The following table gives net spin moments per atom for 12 crystals that contain antimony, as calculated by VASP at the TPSS level. Crystal structures were relaxed with PBEsol before these calculations. Unlike the other columns, mean atomic mass does not come from the calculations but from the formula.

| crystal | mean atomic mass (u) | net moment per atom (μB) |
|---|---|---|
| Ni3Ag2SbO8 (R-3m) | 45.83 | 0.214 |
| BaNi2Sb2O8 (R-3) | 48.17 | 0.000 |
| Na2Mn2SbAs (P4mm) | 58.76 | 0.000 |
| Fe2Sb2PS (Pm) | 69.71 | 0.182 |
| FeCoSb2PS (Pm) | 70.22 | 0.127 |
| SrMnSbF (P4/nmm) | 70.83 | 0.000 |
| MnNiSb (half-Heusler) | 78.46 | 1.333 |
| BaMnSbP (I4/mmm) | 86.25 | 0.000 |
| CrSb2 (Pnnm) | 98.51 | 0.667 |
| FeCu2WSb2 (P4mm) | 101.72 | 0.000 |
| LaFe4Sb12 (Im-3) | 107.26 | 0.063 |
| MnIrSb (half-Heusler) | 122.97 | 1.020 |

In this table, net spin moment per atom does not follow mean atomic mass in any clear way.